Crystals of four elements: formation energy and density

This entry gives formation energy and density for 13 crystals of four elements. The values come from PBE calculations in SIESTA.

<table>
<tr><th>crystal</th><th>formation energy (eV/atom)</th><th>density (g/cm³)</th></tr>
<tr><td>ZrHf5C2N4 (P-3m1)</td><td>−1.63</td><td>12.058</td></tr>
<tr><td>ZnGaAgPt (F-43m)</td><td>−0.21</td><td>11.452</td></tr>
<tr><td>Ir2WMoO8 (Pmmm)</td><td>−1.39</td><td>9.777</td></tr>
<tr><td>MnCoRuSi (F-43m)</td><td>−0.41</td><td>8.257</td></tr>
<tr><td>CaHf2PbO6 (P4/mmm)</td><td>−2.95</td><td>8.225</td></tr>
<tr><td>Cd2AgBiO4 (Pmc2_1)</td><td>−0.85</td><td>7.454</td></tr>
<tr><td>ScZr2HfN (Cmc2_1)</td><td>−0.80</td><td>7.294</td></tr>
<tr><td>Ti2NbCN2 (Imm2)</td><td>−1.45</td><td>6.154</td></tr>
<tr><td>MgZnCu2O4 (P3m1)</td><td>−1.22</td><td>4.832</td></tr>
<tr><td>CaIn2SbP (P6_3mc)</td><td>−0.49</td><td>4.770</td></tr>
<tr><td>Ga4InSb2P3 (Cm)</td><td>−0.24</td><td>4.708</td></tr>
<tr><td>K3Cr2AgO8 (P-3m1)</td><td>−1.97</td><td>3.286</td></tr>
<tr><td>Li2ScAsS4 (C2/m)</td><td>−1.26</td><td>2.974</td></tr>
</table>

The formation energy does not follow the density in any clear way in these data. The density of ZrHf5C2N4 is 12.058 g/cm³, the highest here. The density of Li2ScAsS4 is 2.974 g/cm³, the lowest here.

With PBE, expect slightly large volumes and slightly low densities compared with measurement.